## Calculated values of mean nearest-neighbour distance and density for crystals that contain lanthanum

Using WC in SIESTA 5.4.2, we calculate the mean nearest-neighbour distance and density for each of 12 crystals that contain lanthanum. The table shows the values.

| crystal | structure | mean nearest-neighbour distance (Å) | density (g/cm³) |
|---|---|---|---|
| LaPt2 | cubic Laves | 2.91 | 14.981 |
| LaPt2Si2 | P4/nmm | 2.62 | 10.698 |
| LaPb3 | Cu3Au type | 3.47 | 10.679 |
| La2PtO4 | I4/mmm | 2.22 | 8.683 |
| La4Pb3 | I-43d | 3.25 | 8.311 |
| La3TiBi2O9 | Cmmm | 2.16 | 7.450 |
| LaMnO3 | cubic perovskite | 2.08 | 7.032 |
| La2CuO4 | I4/mmm | 2.20 | 6.836 |
| LaScTa2O8 | C222 | 2.01 | 6.288 |
| La3Sc2TiO9 | Cmmm | 2.11 | 6.027 |
| La3VO6 | P-62m | 2.13 | 4.672 |
| LaVO4 | I4_1/amd | 1.84 | 4.652 |

Crystals with a higher density mostly have a larger mean nearest-neighbour distance as well. The tendency does not hold for LaPt2 and LaPb3. Although LaPt2 has the higher density of the two, 14.981 g/cm³ against 10.679 g/cm³, its mean nearest-neighbour distance of 2.91 Å is smaller than the 3.47 Å of LaPb3. The comparison of LaPt2Si2 with La4Pb3 gives a further exception. Although LaPt2Si2 has the higher density, with 10.698 g/cm³ against 8.311 g/cm³, its mean nearest-neighbour distance (2.62 Å) is smaller than the value for La4Pb3 (3.25 Å). LaVO4 gives the smallest mean nearest-neighbour distance we find in this table, 1.84 Å, while LaPb3 gives the largest mean nearest-neighbour distance, 3.47 Å.